The ionisation energy, band gap and electron affinity shown here for 6 films that contain silicon are calculated values. VASP 6.6.1 was used, with SCAN as the method. Prior to these calculations, the structures were relaxed with r2SCAN.

| crystal | crystal structure | film | ionisation energy (eV) | band gap (eV) | electron affinity (eV) |
|---|---|---|---|---|---|
| Si3Sn(100) | P2/m | 17.1 Å, H-capped | 4.484 | 0.554 | 3.93 |
| Ge2SiN4(010) | P2_1/m | 7.6 Å | 6.110 | 1.202 | 4.91 |
| GeSiC2(100) | P-4m2 | 7.9 Å, H-capped | 4.888 | 2.433 | 2.46 |
| SiO2(110) | C222_1 | 4.4 Å | 8.778 | 6.338 | 2.44 |
| ZrSiGe2O8(100) | Cmmm | 9.3 Å | 7.184 | 1.407 | 5.78 |
| SiC(110) | zinc blende | 7.7 Å, H-capped | 5.293 | 2.427 | 2.87 |

Among the listed crystals, the band gap is largest for SiO2(110), at 6.338 eV, and smallest for Si3Sn(100), at 0.554 eV. Band gap and electron affinity tend to run in opposite directions: where the band gap is larger, the electron affinity is mostly smaller. ZrSiGe2O8(100) and Si3Sn(100) go against this. Although the band gap of ZrSiGe2O8(100) (1.407 eV) is larger than that of Si3Sn(100) (0.554 eV), a larger electron affinity is obtained for ZrSiGe2O8(100): 5.78 eV against 3.93 eV.